For 8 crystals of space group P1, the lattice parameter b, lattice parameter c and volume per atom were calculated with optB88-vdW using CP2K, and the results are collected in the table below.

```
crystal        b (Å)   c (Å)  volume per atom (Å³)
Ga5Sb2AsP2    7.1578  7.1898                  25.2
Ga5SbAsP3     6.9904  7.0046                  23.3
ZrHfBr7Cl     6.6022  7.7845                  31.6
TaNbW2S8      6.5408  6.5501                  18.8
ZrHfBr3Cl5    6.4560  7.5603                  29.1
ZnCdSn2As2P2  5.9877  7.2934                  26.7
Y2Al2GaInN6   5.9641  5.9710                  13.9
Mg3ZnSi4N8    5.2930  6.4642                  10.8
```

- Among these crystals, the volume per atom is largest for ZrHfBr7Cl (31.6 Å³) and smallest for Mg3ZnSi4N8 (10.8 Å³).
- The volume per atom and the lattice parameter c tend to increase together: crystals with a larger volume per atom mostly show a larger lattice parameter c.
- Compared with Mg3ZnSi4N8, Y2Al2GaInN6 has the larger volume per atom (13.9 Å³ against 10.8 Å³) and nevertheless the smaller lattice parameter c (5.9710 Å against 6.4642 Å), contrary to the tendency.